**Crystals that contain germanium: calculated volume per atom, density of states near the Fermi level and density**

For 9 crystals that contain germanium, the volume per atom, density of states near the Fermi level and density were calculated with rVV10 in VASP and are given in the table. The mean atomic mass is not a result of the calculations but follows from the formula.

| crystal | structure | volume per atom (Å³) | mean atomic mass (u) | DOS within 0.2 eV of the Fermi level (states/eV per atom) | density (g/cm³) |
|---|---|---|---|---|---|
| Ge2Sn | I-4m2 | 28.9 | 88.0 | 0.1 | 5.0 |
| GeSe | NiAs type | 24.2 | 75.8 | 0.1 | 5.2 |
| Sc2GeTe4 | R3m | 30.7 | 96.1 | 0.2 | 5.2 |
| GeSb2Se4 | R-3m | 26.2 | 90.3 | 0.2 | 5.7 |
| GeSn3Pb4 | P2 | 39.1 | 157.2 | 0.2 | 6.7 |
| Pd2GeSn | Pmn2_1 | 18.9 | 101.0 | 0.3 | 8.9 |
| Ti2VSi4Ge2 | C222 | 14.6 | 44.9 | 0.4 | 5.1 |
| TiGeSnC | R3m | 20.1 | 62.8 | 0.7 | 5.2 |
| Ti3Co3Si2Ge | P-6 | 13.4 | 49.9 | 0.8 | 6.2 |

- As a tendency, the volume per atom and the density of states near the Fermi level move in opposite directions.
- The tendency does not hold for Sc2GeTe4 and GeSe. Although Sc2GeTe4 has a larger volume per atom, 30.7 Å³ against 24.2 Å³, its density of states near the Fermi level of 0.2 states/eV per atom is higher than the 0.1 states/eV per atom of GeSe.
- A similar exception appears for GeSn3Pb4 relative to Ge2Sn. Its volume per atom is larger (39.1 Å³ against 28.9 Å³), while its density of states near the Fermi level is higher (0.2 states/eV per atom against 0.1 states/eV per atom).
- Averaged over the 3 crystals that contain titanium, the density of states near the Fermi level is 0.6 states/eV per atom. The remaining crystals average 0.2 states/eV per atom.